**Calculated density and mean nearest-neighbour distance of crystals of space group P3m1 that contain nickel**

For 6 crystals of space group P3m1 that contain nickel, the density and mean nearest-neighbour distance were calculated with PBEsol using VASP, and the results are gathered in the following table. Unlike the other columns, the mean atomic mass is not calculated but simply follows from the formula of each crystal.

| crystal | density (g/cm³) | mean nearest-neighbour distance (Å) | mean atomic mass (u) |
|---|---|---|---|
| Co3Ni4Si4 | 7.174 | 2.28 | 48 |
| Al4Ni3Cu2Ru | 6.316 | 2.39 | 51 |
| CoNi4Cu2Pt | 11.147 | 2.46 | 77 |
| Al3CoNi | 4.922 | 2.41 | 40 |
| In2NiCu2Au | 11.246 | 2.62 | 102 |
| Ni2Cu3Ag4Sn3 | 9.738 | 2.64 | 91 |

Looking across the table, the mean atomic mass is mostly higher where the mean nearest-neighbour distance is larger, even if this does not hold for every pair of crystals. Al3CoNi runs against this tendency: its mean nearest-neighbour distance of 2.41 Å is larger than that of Co3Ni4Si4 (2.28 Å), yet its mean atomic mass, 40 u, is lower than the 48 u found for Co3Ni4Si4.